### Point defects in crystals that contain tellurium: computed outward shift of the neighbours, maximum shift of a host atom and defect formation energy

Below are the outward shift of the neighbours, maximum shift of a host atom and defect formation energy of 7 point defects in crystals that contain tellurium. These were computed, not measured. We used PBE+D3(BJ) as run in VASP.

| crystal | crystal structure | defect | mean outward shift of neighbours (Å) | max. shift of a host atom (Å) | defect formation energy (eV) |
|---|---|---|---|---|---|
| Sb2As2Te3Se3 | Cm | Te vacancy (site 2 of 3), cell of 29 atoms | −0.2 | 0.31 | 1.36 |
| Sc2Te3 | R-3m | Sc vacancy, cell of 34 atoms | −0.1 | 0.11 | 1.44 |
| NbTeSe | Cm | Te-on-Nb antisite (next to 2 Se and 4 Te), cell of 27 atoms | 0.2 | 0.65 | 3.79 |
| BiSbTe2Se | R3m | Sb-on-Se antisite (6-fold site), cell of 30 atoms | 0.0 | 0.08 | 1.24 |
| VMoTe2S2 | P3m1 | Mo-on-V antisite, cell of 24 atoms | 0.0 | 0.05 | 0.38 |
| Sb4Te5Se | C2/m | Te vacancy (site 1 of 3), cell of 29 atoms | −0.2 | 0.36 | 1.46 |
| HfTeS | P-6m2 | Te-on-S antisite, cell of 24 atoms | 0.1 | 0.16 | 1.20 |

The highest defect formation energy belonged to the Te-on-Nb antisite in NbTeSe. It came to 3.79 eV. The lowest belonged to the Mo-on-V antisite in VMoTe2S2, at 0.38 eV. Maximum shift of a host atom and defect formation energy tended to rise together. A larger maximum shift of a host atom usually came with a higher defect formation energy.

The tendency failed for the Te vacancy in Sb2As2Te3Se3 and the Sc vacancy in Sc2Te3. The Te vacancy in Sb2As2Te3Se3 had a larger maximum shift of a host atom (0.31 Å against 0.11 Å). But its defect formation energy of 1.36 eV was lower than the 1.44 eV of the Sc vacancy in Sc2Te3. The 4 crystals that contain selenium had a mean defect formation energy of 1.96 eV. The others averaged 1.01 eV. The defects carried no charge. Their energies assumed atoms were exchanged with the pure elements.